The table below lists Debye temperature, elastic constant C44, Young's modulus and formation energy for 10 crystals that contain nitrogen, all calculated with PET-OMAD-S in UPET.

```
crystal,elastic Debye temperature (K),C44 (GPa),Young's modulus (GPa),formation energy (eV/atom)
GaInAsN (R3m),209.0,23.42,45.9,0.16
HgGeAsN (P3m1),241.8,19.23,77.2,0.35
Ta6CN2 (P312),409.2,154.47,342.7,-0.96
MgSnN2 (R3m),459.1,45.39,145.5,-0.34
Hf4Mo2CN5 (P-3m1),485.4,122.90,339.8,-1.19
HfMo2N3 (P-3m1),495.7,162.72,308.3,-0.80
Zr2HfTaN4 (P3m1),536.5,134.26,366.2,-1.78
ScGaInN3 (P3m1),553.0,87.73,241.7,-0.66
HfVN2 (P-6m2),560.3,113.12,364.1,-1.49
YSc2In2N5 (R-3m),592.2,100.37,274.9,-1.12
```

In most cases, a crystal whose elastic constant C44 is higher also has a higher Young's modulus. HfMo2N3 runs against this tendency: its elastic constant C44 of 162.72 GPa is higher than that of HfVN2 (113.12 GPa), yet its Young's modulus, 308.3 GPa, is lower than the 364.1 GPa of HfVN2. Averaged over the 4 crystals that contain hafnium, the elastic constant C44 is 133.25 GPa, against 71.77 GPa for the rest. The elastic constant C44 ranges from 19.23 GPa for HgGeAsN to 162.72 GPa for HfMo2N3.